Band gap, effective hole mass and effective electron mass, calculated with LAK in VASP, for 10 crystals of three elements. Values are below. Before these runs, all structures were relaxed with PBE+D3(BJ). The mean atomic mass column comes from the formula, not from the calculations.

| crystal | structure | mean atomic mass (u) | band gap (eV) | hole mass (mₑ) | electron mass (mₑ) |
|---|---|---|---|---|---|
| MgGeO2 | P4mm | 32.2 | 1.9 | 1.3 | 0.55 |
| MoTeSe | P6_3mc | 100.8 | 0.7 | 1.0 | 0.49 |
| MoTeSe | R3m | 100.8 | 0.7 | 1.0 | 0.50 |
| ZnSnO2 | P4mm | 54.0 | 1.7 | 0.9 | 0.53 |
| Sn3Se5S | R3 | 87.0 | 1.0 | 0.6 | 0.31 |
| ZrPtS4 | P2/m | 69.1 | 1.0 | 0.6 | 0.46 |
| ZnSnO2 | I4mm | 54.0 | 1.7 | 0.5 | 0.24 |
| Hf2Se3S | P-3m1 | 104.3 | 0.8 | 0.5 | 0.47 |
| In2SeS | C2/m | 85.2 | 1.2 | 0.4 | 0.27 |
| ZrSn3Se8 | P-3m1 | 89.9 | 0.5 | 0.3 | 0.46 |

Largest value of effective electron mass is for MgGeO2 (0.55 mₑ). Smallest is for ZnSnO2 (I4mm) (0.24 mₑ). Where the effective electron mass is larger, the effective hole mass is mostly larger as well.

ZrSn3Se8 is an exception with respect to ZnSnO2 (I4mm). Its effective electron mass is larger (0.46 mₑ against 0.24 mₑ), but its effective hole mass is smaller (0.3 mₑ against 0.5 mₑ). Another exception: Hf2Se3S against Sn3Se5S. The effective electron mass of Hf2Se3S is larger, 0.47 mₑ against 0.31 mₑ. Its effective hole mass is still smaller, 0.5 mₑ against 0.6 mₑ.